Volume per atom and maximum atomic spin moment for crystals that contain sodium

The table below lists the volume per atom and maximum atomic spin moment of 13 crystals that contain sodium, calculated with PBE+U in VASP.

| crystal | structure | volume per atom (Å³) | max. spin moment of an atom (μB) |
|---|---|---|---|
| Na2Cr3GaO8 | C2/c | 11.56 | 3.0 |
| NaCr2Rh3O8 | R3m | 11.85 | 3.6 |
| Na2Ni2TeO6 | C2/m | 12.12 | 1.8 |
| NaTaCoO4 | P4_322 | 12.44 | 2.7 |
| KNaMn4O9 | C2/m | 12.51 | 3.3 |
| NaLiMn2O3 | P2_12_12_1 | 12.74 | 4.5 |
| Na2NiCuF6 | P4mm | 12.77 | 1.9 |
| NaVFeF7 | Cmcm | 12.85 | 4.4 |
| NaFeP3O9 | P-6c2 | 13.17 | 3.8 |
| KNa2Ni2F7 | I4/mmm | 13.37 | 1.8 |
| Na5MnO4 | Pmn2_1 | 14.05 | 3.8 |
| Na4FeCuF8 | I4/mcm | 14.08 | 3.8 |
| NaV2TlO6 | C2/c | 16.57 | 0.0 |

The volume per atom and the maximum atomic spin moment vary largely independently of each other in these data. Although the volume per atom is almost identical for Na2NiCuF6 (12.77 Å³) and NaVFeF7 (12.85 Å³), the maximum atomic spin moment differs markedly: 1.9 μB against 4.4 μB. The largest volume per atom in the table belongs to NaV2TlO6 (16.57 Å³), and the smallest to Na2Cr3GaO8 (11.56 Å³).